# Calculated substitution energy, change in volume per atom and distance to the site's neighbours of phosphorus-doped crystals

Values of substitution energy, change in volume per atom and distance to the site's neighbours are given for 10 phosphorus-doped crystals. All were calculated with r2SCAN in the unnamed plane-wave code.

```
crystal    crystal structure                     defect  substitution energy (eV)  change in volume (%)  mean distance to neighbours (Å)
Zr2TaSiC4               P3m1  P-doped, cell of 32 atoms                     1.514                −0.113                            1.950
BaRuO3              P6_3/mmc  P-doped, cell of 30 atoms                     4.431                 4.269                            2.065
ZnGaNO                Pca2_1  P-doped, cell of 32 atoms                     1.679                 3.908                            2.231
AlAgO2                Pna2_1  P-doped, cell of 32 atoms                     5.027                 3.616                            2.317
MgTi2O5                 Cmcm  P-doped, cell of 48 atoms                     8.013                 3.147                            2.435
Si3GeSn                  R3m  P-doped, cell of 30 atoms                     0.541                −0.207                            2.441
Zr2W2C3                  R3m  P-doped, cell of 28 atoms                     0.994                 3.319                            2.443
AlGaBi2                   Cm  P-doped, cell of 24 atoms                    −0.777                −3.805                            2.460
GeSn7                  P-43m  P-doped, cell of 32 atoms                     0.484                 0.201                            2.677
Sr3SnO                 Pm-3m  P-doped, cell of 35 atoms                     0.379                −1.526                            3.606
```

The table shows a tendency for the substitution energy to be higher in crystals whose change in volume per atom is larger. Against the trend, P-doped ZnGaNO, although its change in volume per atom (3.908 %) is larger than that of P-doped MgTi2O5 (3.147 %), has a substitution energy of 1.679 eV, which is lower than the 8.013 eV of P-doped MgTi2O5.

The defects considered carry no charge. Atoms added or removed are exchanged with the pure elements.